## Summary of bulk modulus, effective electron mass, transverse speed of sound and effective hole mass for crystals of space group P3m1

Calculations with PBE, carried out in VASP 6.6.1, provide the bulk modulus, effective electron mass, transverse speed of sound and effective hole mass of the 13 crystals of space group P3m1 listed below.

```
crystal     bulk modulus (GPa)  electron mass (mₑ)  transverse speed of sound (km/s)  hole mass (mₑ)
Zn2Be2SeS3               73.95                0.24                               3.2           0.412
Mg3Zn2CdS6               58.90                0.20                               2.7           0.641
Mg2SeS                   49.98                0.23                               2.6           0.652
Zn5CdSe2S4               62.17                0.13                               2.5           0.342
Zn4TeSeS2                57.40                0.11                               2.4           0.250
Mg4TeSeS2                45.45                0.23                               2.4           0.486
Zn2CdHgS4                58.43                0.10                               2.1           0.300
BeCd2TeSe2               47.61                0.10                               1.9           0.232
Zn2CdTe3                 39.64                0.07                               1.8           0.171
Mg2Hg2SeS3               50.06                0.09                               1.8           0.239
Cd3HgSeS3                50.24                0.05                               1.7           0.149
MgCd2Te2Se               37.40                0.10                               1.7           0.221
CuAgBr2                  33.03                0.14                               1.2           0.527
```

A tendency is apparent: where the bulk modulus is higher, the transverse speed of sound is usually higher as well. This does not hold for Zn2CdHgS4 and Mg2SeS. The bulk modulus is 58.43 GPa for Zn2CdHgS4 and 49.98 GPa for Mg2SeS, whereas the transverse speed of sound is 2.1 km/s for Zn2CdHgS4 and 2.6 km/s for Mg2SeS, so that the transverse speed of sound of Zn2CdHgS4 is lower. Averaged over the 9 crystals that contain sulfur, the transverse speed of sound is 2.4 km/s. For the others, the average is 1.6 km/s.